The table below lists the electron affinity, band gap and surface energy of 12 films that contain antimony, all calculated with PBEsol in GPAW.

| crystal | crystal structure | film | electron affinity (eV) | band gap (eV) | surface energy (J/m²) |
|---|---|---|---|---|---|
| AlInSbP(11-20) | R3m | 6.4 Å | 4.814 | 0.271 | 0.669 |
| GaIn2Sb3(11-20) | P3m1 | 9.0 Å | 3.953 | 0.658 | 0.449 |
| In2BSb3(100) | Imm2 | 8.4 Å | 4.331 | 0.189 | 0.412 |
| AlSb(10-10) | wurtzite | 11.3 Å | 3.735 | 1.023 | 0.575 |
| BiSbTe2S(010) | Cm | 8.4 Å | 4.178 | 0.499 | 0.382 |
| Ca4Sb2Se(11-20) | P-6m2 | 5.0 Å | 2.383 | 0.745 | 0.508 |
| SrCd2Sb2(11-20) | P-3m1 | 9.4 Å | 3.286 | 0.693 | 0.585 |
| GaAlSb2(100) | P-4m2 | 19.6 Å | 4.121 | 0.555 | 0.610 |
| In3SbP2(100) | I-4m2 | 10.8 Å | 4.136 | 0.555 | 0.561 |
| GaSb(110) | zinc blende | 10.8 Å | 4.069 | 0.457 | 0.568 |
| Al4BSb5(100) | Imm2 | 4.2 Å | 3.924 | 1.241 | 0.543 |
| InSb(11-20) | wurtzite | 6.9 Å | 4.298 | 0.654 | 0.417 |

The surface energy does not follow the electron affinity in any recognizable way across these crystals.